### Films that contain tungsten: mean nearest-neighbour distance and density of states near the Fermi level

This table gives calculated values of the mean nearest-neighbour distance and density of states near the Fermi level for 9 films that contain tungsten. The calculations were carried out with PBE in GPAW 26.7.0.

| crystal | crystal structure | film | mean nearest-neighbour distance (Å) | DOS within 0.2 eV of the Fermi level (states/eV per atom) |
|---|---|---|---|---|
| NbWO4(100) | I-4m2 | 4.0 Å | 1.90 | 0.449 |
| WMoN2(110) | I4mm | 8.0 Å | 2.02 | 0.423 |
| TiWN2(10-10) | P-3m1 | 9.9 Å | 2.06 | 0.372 |
| TiWSi2(010) | P-6m2 | 7.4 Å | 2.54 | 0.821 |
| WSiGe(110) | – | 9 Å, Ge at the surface | 2.56 | 0.617 |
| WMo3(110) | Cmme | 6.5 Å | 2.61 | 1.080 |
| WGe2(001) | I4/mmm | 4.1 Å | 2.68 | 1.203 |
| Ta3Nb2W5(010) | – | 12 Å, Nb at the surface | 2.76 | 0.808 |
| HfWTe8(110) | P422 | 14.0 Å | 2.83 | 0.347 |

For the crystals listed, the density of states near the Fermi level and the mean nearest-neighbour distance appear to vary independently of each other. The values of density of states near the Fermi level span the interval between HfWTe8(110), at 0.347 states/eV per atom, and WGe2(001), at 1.203 states/eV per atom.